# Calculated density, volume per atom and density of states near the Fermi level for crystals of space group P-3m1

Calculated values of the density, volume per atom and density of states near the Fermi level for 10 crystals of space group P-3m1 are collected in the table. The calculations used r2SCAN in GPAW 26.7.0. The mean atomic mass follows from the chemical formula alone and did not need any calculation.

```
crystal   density (g/cm³)  mean atomic mass (u)  volume per atom (Å³)  DOS within 0.2 eV of the Fermi level (states/eV per atom)
Zr2Nb4C3            7.278                  65.6                 14.96                                                        0.8
NiRh2Ge3            9.680                  80.4                 13.79                                                        0.5
ZnGa2Pt             9.532                 100.0                 17.42                                                        0.4
ZnPtSn2             9.835                 124.5                 21.01                                                        0.4
Co2RuSi6            5.348                  43.0                 13.37                                                        0.3
TiNbAlC             5.248                  44.9                 14.22                                                        0.3
Cu2Ag               9.498                  78.3                 13.69                                                        0.3
Nb2CrCN2            7.402                  46.3                 10.39                                                        0.3
MnCdTe2             6.568                 105.6                 26.71                                                        0.1
BaGa2H2             5.250                  55.8                 17.64                                                        0.0
```

On the whole, the mean atomic mass is higher where the volume per atom is larger. Against this tendency, BaGa2H2 has a larger volume per atom than NiRh2Ge3 (17.64 Å³ against 13.79 Å³) and still a lower mean atomic mass (55.8 u against 80.4 u). Likewise, TiNbAlC does not fit the pattern when set beside Cu2Ag. Its volume per atom is larger (14.22 Å³ against 13.69 Å³), yet the mean atomic mass of TiNbAlC is lower than that of Cu2Ag, 44.9 u against 78.3 u. Grouping the crystals helps here: the 3 that contain niobium have a mean volume per atom of 13.19 Å³, the rest a mean of 17.66 Å³.